**Computed volume per atom and density, crystals of space group I4/mmm**

This page collects volume per atom and density for 16 crystals of space group I4/mmm. All values come from PET-OMat-S calculations in UPET.

| crystal | volume per atom (Å³) | density (g/cm³) |
|---|---|---|
| Zn3Bi | 20.931 | 8.04 |
| Zr2NbN3 | 11.790 | 7.45 |
| Al4Ag | 16.658 | 4.30 |
| K2PtH4 | 18.723 | 3.51 |
| Sr2ZnN2 | 19.456 | 4.59 |
| ZrGa3 | 17.564 | 7.10 |
| Sr2ZrO4 | 15.787 | 4.97 |
| YRh2Ge2 | 17.776 | 8.22 |
| Zr2Pd | 20.133 | 7.94 |
| InNi3 | 12.979 | 9.30 |
| Al2GaN3 | 8.857 | 5.18 |
| HfBe12 | 8.974 | 4.08 |
| MnCoNi4Pt2Mo8 | 13.694 | 11.42 |
| K2NiO2 | 20.577 | 2.73 |
| PrCo2Si2 | 15.702 | 6.66 |
| Y2ScInN4 | 13.630 | 5.99 |

In this table, volume per atom and density show no clear relation. We get the density by dividing the mean atomic mass by the volume per atom. If the mass is in u and the volume in Å³, a factor of 1.6605 converts the result to g/cm³. At the top of the range for volume per atom stands Zn3Bi with 20.931 Å³. At the bottom stands Al2GaN3 with 8.857 Å³.